This table gives the degree of spin polarisation near the Fermi level, maximum atomic spin moment and Fermi velocity of 7 crystals of space group R-3m. The values come from optB86b-vdW calculations run in VASP. These calculations start from structures relaxed with PBEsol. The mean atomic mass follows directly from the formula of each crystal.

```
crystal  degree of spin polarisation (%)  mean atomic mass (u)  max. spin moment of an atom (μB)  mean Fermi velocity (×10⁵ m/s)
NaNiO2                               100                 28.42                              0.73                           1.352
FeNi3                                 62                 57.98                              2.35                           2.665
FeCo3                                 47                 58.16                              2.22                           2.882
FeNi                                  46                 57.27                              2.38                           3.395
FePd3                                 24                 93.78                              2.96                           3.640
NiRh                                  16                 80.80                              0.57                           3.066
FePt3                                  2                160.27                              2.86                           4.365
```

The highest Fermi velocity in the table belongs to FePt3, at 4.365 ×10⁵ m/s. The lowest belongs to NaNiO2, at 1.352 ×10⁵ m/s. In most cases, the crystal with the higher Fermi velocity has the lower degree of spin polarisation near the Fermi level. Some pairs break this pattern. FeNi and NiRh go against this tendency. FeNi has the higher Fermi velocity of the two (3.395 ×10⁵ m/s against 3.066 ×10⁵ m/s). Yet its degree of spin polarisation near the Fermi level is higher (46 % against 16 %). The mean Fermi velocity is 2.619 ×10⁵ m/s for the 4 crystals that contain nickel. It is 3.629 ×10⁵ m/s for the remaining crystals.